Point defects in crystals that contain germanium: defect formation energy and gap between filled and empty levels

This entry collects defect formation energy and gap between filled and empty levels for 8 point defects in crystals that contain germanium. None of the values is measured: I calculated all of them in VASP 6.6.1 with PBE.

| crystal | crystal structure | defect | defect formation energy (eV) | gap between filled and empty levels (eV) |
|---|---|---|---|---|
| Si2GeO6 | C2 | Si vacancy, cell of 35 atoms | 13.98 | 0.292 |
| Si5Ge | I-4m2 | Si vacancy (site 2 of 3), cell of 29 atoms | 3.75 | 0.000 |
| Sc2GeTe4 | I-4m2 | Sc vacancy (site 1 of 2), cell of 34 atoms | 3.53 | 0.000 |
| SiGeN2O | Cm | Cu interstitial, cell of 31 atoms | 3.00 | 0.000 |
| MgGeP2 | I-42d | Ge vacancy, cell of 31 atoms | 2.76 | 0.903 |
| Si2GeN4 | P2_1/m | Ge-on-Si antisite (site 2 of 2), cell of 28 atoms | 2.57 | 3.433 |
| SiGe2Sn | Cm | Sn-on-Ge antisite (site 2 of 4), cell of 32 atoms | 0.34 | 0.025 |
| Si3Ge2 | R3m | Li interstitial, cell of 41 atoms | 0.26 | 0.000 |

Between defect formation energy and gap between filled and empty levels there is no evident link in these data.